For this table we took 8 crystals that contain sulfur and ran HSE03 calculations in VASP 6.6.1 to get their minimum direct gaps. The structures we used had already been relaxed with rev-vdW-DF2, a different method from the one used here. The mean atomic mass was simply worked out from each formula and was not part of the calculated results.

```
crystal     structure  mean atomic mass (u)  minimum direct gap (eV)
MgSnS2          P-6m2                 51.78                      0.4
Ga4Tl4Se7S         Pm                105.08                      0.4
Hf2TiS6          C2/m                 66.36                      1.0
Zr2TiS6          C2/m                 46.96                      1.1
TiPtSe2S2          Cm                 77.50                      1.1
TiSn2S6          C2/m                 53.07                      1.2
PtSnSe2S2          Cm                 89.31                      1.5
ZnCdSeS         P-6m2                 72.21                      2.0
```

Between mean atomic mass and minimum direct gap we found no clear relation in this table.